# Effective electron mass and band gap in crystals that contain gallium

Calculations with WC in FLEUR MaX-R8.1 gave the effective electron mass and band gap of 6 crystals that contain gallium. The table shows the results. Before these calculations, the structures were relaxed with a different method, PBEsol. The formula alone gives the mean atomic mass. No calculation is needed for it.

<table>
<tr><th>crystal</th><th>structure</th><th>electron mass (mₑ)</th><th>mean atomic mass (u)</th><th>band gap (eV)</th></tr>
<tr><td>YGa2N3</td><td>Immm</td><td>0.123</td><td>45</td><td>0.9</td></tr>
<tr><td>Sc2GaN3</td><td>Immm</td><td>0.367</td><td>34</td><td>0.8</td></tr>
<tr><td>Sc2GaN3</td><td>P-3m1</td><td>0.384</td><td>34</td><td>0.7</td></tr>
<tr><td>Al2GaSbP2</td><td>Imm2</td><td>0.159</td><td>51</td><td>0.7</td></tr>
<tr><td>Y2GaN3</td><td>I4/mmm</td><td>0.240</td><td>48</td><td>0.6</td></tr>
<tr><td>AlGa2Sb2P</td><td>I-4m2</td><td>0.176</td><td>73</td><td>0.4</td></tr>
</table>

- The smallest band gap belongs to AlGa2Sb2P (0.4 eV). The largest belongs to YGa2N3 (0.9 eV).
- In most cases, a higher mean atomic mass comes with a smaller band gap.
- An exception is YGa2N3. Its mean atomic mass of 45 u is higher than the 34 u of Sc2GaN3 (P-3m1). Its band gap of 0.9 eV is larger than the 0.7 eV of Sc2GaN3 (P-3m1).